### Calculated values: entropy at 298 K, linear thermal expansion coefficient at 300 K and formation energy of crystals of two elements

This table covers 7 crystals of two elements. Their entropy at 298 K, linear thermal expansion coefficient at 300 K and formation energy were obtained from calculations with PET-OMAD-S in UPET 0.3.1.

```
crystal           entropy at 298 K (J/(K·mol of atoms))  linear thermal expansion at 300 K (×10⁻⁶/K)  formation energy (eV/atom)
RbCl (rock salt)                                  47.92                                        37.40                      −1.975
YAu2 (I4/mmm)                                     45.40                                        14.27                      −0.872
PbSe (rock salt)                                  52.51                                        21.84                      −0.530
InRh (CsCl type)                                  36.98                                        12.29                      −0.435
AlAs (P4_2/mnm)                                   28.86                                         3.33                      −0.364
InAs (NiAs type)                                  45.03                                        19.89                      −0.020
WAs (I4_1md)                                      32.59                                         6.33                       0.123
```

Where the formation energy is higher, the entropy at 298 K is usually lower. One departure from the trend concerns PbSe and RbCl. The formation energy is −0.530 eV/atom for PbSe and −1.975 eV/atom for RbCl, while the entropy at 298 K is 52.51 J/(K·mol of atoms) and 47.92 J/(K·mol of atoms) respectively, so the entropy at 298 K of PbSe is higher. WAs shows the highest formation energy in the table (0.123 eV/atom), while RbCl shows the lowest formation energy (−1.975 eV/atom).